## A look at the density, transverse speed of sound and bulk modulus of crystals of two elements

I ran MACE-MPA-0 calculations in MACE for 13 crystals of two elements, and the table collects the resulting density, transverse speed of sound and bulk modulus.

\begin{tabular}{lrrrr}
\hline
crystal & structure & density (g/cm³) & transverse speed of sound (km/s) & bulk modulus (GPa) \\
\hline
Rh2Ru & Immm & 12.04 & 3.80 & 312 \\
CoRu & P2/m & 10.63 & 3.66 & 246 \\
CoTc & C2/m & 10.42 & 3.22 & 270 \\
FeCo7 & Pmm2 & 8.80 & 2.90 & 179 \\
W2P3 & P-6m2 & 9.88 & 2.86 & 225 \\
GeO2 & P3\_221 & 4.03 & 2.54 & 41 \\
TaNb & R-3m & 12.15 & 2.24 & 207 \\
Ba2Si3 & Imm2 & 3.94 & 2.04 & 37 \\
AgPd3 & Cu3Au type & 11.09 & 1.97 & 128 \\
LiI & rock salt & 4.01 & 1.74 & 19 \\
InSb & rock salt & 6.87 & 1.62 & 46 \\
Ti3Au & Cu3Au type & 8.40 & 1.53 & 137 \\
ThRu2 & cubic Laves & 12.71 & 1.00 & 177 \\
\hline
\end{tabular}

The transverse speed of sound and the bulk modulus largely move in step: the higher the one, the higher the other, as a rule. The rule does not hold for Ba2Si3 compared with ThRu2. Its transverse speed of sound is higher (2.04 km/s versus 1.00 km/s), but its bulk modulus is lower (37 GPa versus 177 GPa). I found another exception in GeO2 and Ti3Au. Although GeO2 has the higher transverse speed of sound of the two, 2.54 km/s versus 1.53 km/s, its bulk modulus is lower: 41 GPa against 137 GPa for Ti3Au.